## Crystals that contain tungsten: calculated band gaps

For 8 crystals that contain tungsten, the band gaps given below were calculated with vdW-DF-cx using SIESTA 5.4.2. The structures used here had first been relaxed with PBE+D3(BJ). Unlike the other columns, the mean atomic mass comes directly from the formula, not from the calculations.

| crystal | band gap (eV) | mean atomic mass (u) |
|---|---|---|
| WTe2 (Pmn2_1) | 0.0 | 146.3 |
| WMoSe3S (P3m1) | 0.5 | 91.5 |
| W2Mo2Se7S (P3m1) | 0.7 | 95.4 |
| W3MoS8 (Imm2) | 0.8 | 75.3 |
| Ta2WMoSe8 (P3m1) | 0.0 | 106.1 |
| W2MoS6 (Cm) | 0.8 | 72.9 |
| WTeS (Pm) | 0.0 | 114.5 |
| WS2 (R3m) | 0.9 | 82.7 |

A higher mean atomic mass tends to go with a smaller band gap in this table. The tendency does not hold for WS2 and W2MoS6. Although WS2 has the higher mean atomic mass, 82.7 u compared with 72.9 u, its band gap of 0.9 eV is larger than the 0.8 eV of W2MoS6.